Calculated values of formation energy, volume per atom and minimum direct gap follow for 7 crystals that contain vanadium. Method: PBE. Program: VASP. Unlike the other columns, mean atomic mass follows from the formula alone.

```
crystal    structure  formation energy (eV/atom)  mean atomic mass (u)  volume per atom (Å³)  minimum direct gap (eV)
VAlO4         P6_3mc                     -2.6760                  23.7                  21.5                      3.3
TaNbV2O10       Amm2                     -2.4784                  38.3                  15.9                      1.6
Li2NbVO6        Amm2                     -2.3918                  25.4                  13.4                      2.2
TaVO5             Cm                     -2.5463                  44.6                  13.3                      1.8
TaV2SbO10         Pm                     -2.1356                  40.3                  13.3                      1.5
Li2VSbO6        P4/m                     -1.8165                  28.3                  10.6                      1.3
Li2TaVO6         R-3                     -2.4567                  34.2                  10.1                      1.5
```

- The volume per atom ranges from 10.1 Å³ for Li2TaVO6 to 21.5 Å³ for VAlO4.
- As a rule, though with exceptions, a crystal with a larger volume per atom here also has a larger minimum direct gap.
- One exception: TaNbV2O10 has a larger volume per atom than Li2NbVO6, 15.9 Å³ against 13.4 Å³, but a smaller minimum direct gap, 1.6 eV against 2.2 eV.